# Worked example: density of states near the Fermi level and Fermi velocity of crystals with the bcc structure

We start from 13 crystals with the bcc structure. For each of them the table gives the density of states near the Fermi level and Fermi velocity, calculated at the PBE level with FLEUR. Keep in mind that the geometries come from a PBEsol relaxation carried out beforehand.

```
crystal  DOS within 0.2 eV of the Fermi level (states/eV per atom)  mean Fermi velocity (×10⁵ m/s)
Sr                                                           1.142                           2.885
Ba                                                           1.235                           4.015
Pd                                                           1.249                           4.876
Cs                                                           1.271                           5.338
Cr                                                           0.679                           5.408
Nb                                                           1.471                           5.760
Ta                                                           1.306                           6.105
Mo                                                           0.620                           7.948
Li                                                           0.480                           8.378
Cu                                                           0.310                          10.836
Ag                                                           0.279                          13.791
Sb                                                           0.598                          14.645
Sn                                                           0.571                          14.968
```

Of the crystals in the table, Nb has the highest density of states near the Fermi level, 1.471 states/eV per atom, and Ag has the lowest, 0.279 states/eV per atom. Crystals with a higher density of states near the Fermi level mostly have a lower Fermi velocity, although this is a tendency rather than a strict rule. Compare Nb with Sr. Although Nb has the higher density of states near the Fermi level of the two (1.471 states/eV per atom against 1.142 states/eV per atom), its Fermi velocity of 5.760 ×10⁵ m/s is higher than the 2.885 ×10⁵ m/s of Sr.